Calculated values of density, mean nearest-neighbour distance and density of states near the Fermi level are reported here for 12 crystals that contain nitrogen. They were obtained with VASP at the revTPSS level. Unlike the other columns, the mean atomic mass is obtained from the formula alone and not from the calculations.

| crystal | structure | mean atomic mass (u) | density (g/cm³) | mean nearest-neighbour distance (Å) | DOS within 0.2 eV of the Fermi level (states/eV per atom) |
|---|---|---|---|---|---|
| TiVCN | R3m | 31.2 | 5.6 | 2.083 | 0.413 |
| ZrTi2N3 | I4/mmm | 38.2 | 6.0 | 2.109 | 0.379 |
| TiNbCrN3 | P3m1 | 39.1 | 6.7 | 2.102 | 0.353 |
| ZrTiCN | P4/mmm | 41.3 | 6.1 | 2.218 | 0.321 |
| TiMoN2 | P4/mmm | 43.0 | 7.3 | 2.139 | 0.594 |
| Ga2PN | P3m1 | 46.1 | 4.9 | 2.073 | 0.082 |
| Zr2NbCN2 | P-3m1 | 52.6 | 7.4 | 2.268 | 0.322 |
| NbN | NiAs type | 53.5 | 8.2 | 2.225 | 0.203 |
| ZrRu2N3 | I4/mmm | 55.9 | 8.8 | 2.103 | 0.479 |
| HfTiMo2CN3 | P3m1 | 59.0 | 9.3 | 2.183 | 0.666 |
| ZrHfN2 | P4/mmm | 74.4 | 10.5 | 2.272 | 0.311 |
| HfW2CN2 | P3m1 | 97.7 | 15.1 | 2.170 | 0.426 |

On the whole, the density tends to be higher where the mean atomic mass is higher. Ga2PN and TiNbCrN3 provide a counterexample. The mean atomic mass of Ga2PN is higher (46.1 u against 39.1 u), but the density of Ga2PN is lower (4.9 g/cm³ against 6.7 g/cm³).

Ga2PN has heavier atoms than TiNbCrN3 but is nonetheless less dense. The explanation lies in the volume per atom, 15.7 Å³ against 9.7 Å³, as density is obtained by dividing the mean atomic mass by this volume. HfW2CN2 shows the highest density of all entries, 15.1 g/cm³. At the other end of the range lies Ga2PN, with 4.9 g/cm³. The mean density is 11.6 g/cm³ for the 3 crystals that contain hafnium and 6.8 g/cm³ for those that do not.